## Calculated Poisson's ratio and elastic constant C44 of crystals of three elements

For 9 crystals of three elements, the Poisson's ratio and elastic constant C44 were calculated with PET-OMAD-S using UPET 0.3.1. The results are collected in the following table. The mean atomic mass is not a product of the calculations. It is fixed by the chemical formula.

| crystal | Poisson's ratio | C44 (GPa) | mean atomic mass (u) |
|---|---|---|---|
| ZrNi2Si2 (I4/mmm) | 0.323 | 89.98 | 53.0 |
| BaTiF6 (R-3m) | 0.305 | 16.78 | 37.4 |
| SiGe3Sn2 (P3m1) | 0.272 | 25.27 | 80.6 |
| Cd6TeSe5 (R3) | 0.369 | 12.20 | 99.7 |
| Sc3InN (Pm-3m) | 0.201 | 80.75 | 52.7 |
| Ti3SiC2 (P6_3/mmc) | 0.207 | 161.30 | 32.6 |
| LiTlSe2 (I-42d) | 0.324 | 17.17 | 92.3 |
| CsPbCl3 (cubic perovskite) | 0.327 | 4.56 | 89.3 |
| In3As2P (I-4m2) | 0.294 | 35.82 | 87.5 |

Of the crystals in the table, Cd6TeSe5 has the highest Poisson's ratio (0.369) and Sc3InN the lowest (0.201). There is a general tendency for the mean atomic mass to be higher in crystals whose Poisson's ratio is higher. The tendency does not hold for ZrNi2Si2 and In3As2P. Although the Poisson's ratio of ZrNi2Si2 is higher (0.323, compared with 0.294), its mean atomic mass of 53.0 u is lower than the 87.5 u of In3As2P. Another exception concerns BaTiF6 and SiGe3Sn2. Of the two, BaTiF6 has the higher Poisson's ratio, 0.305 as opposed to 0.272. Its mean atomic mass, however, is lower than that of SiGe3Sn2, at 37.4 u against 80.6 u. A similar Poisson's ratio does not imply a similar mean atomic mass: ZrNi2Si2 (0.323) and LiTlSe2 (0.324) have values of the mean atomic mass of 53.0 u and 92.3 u.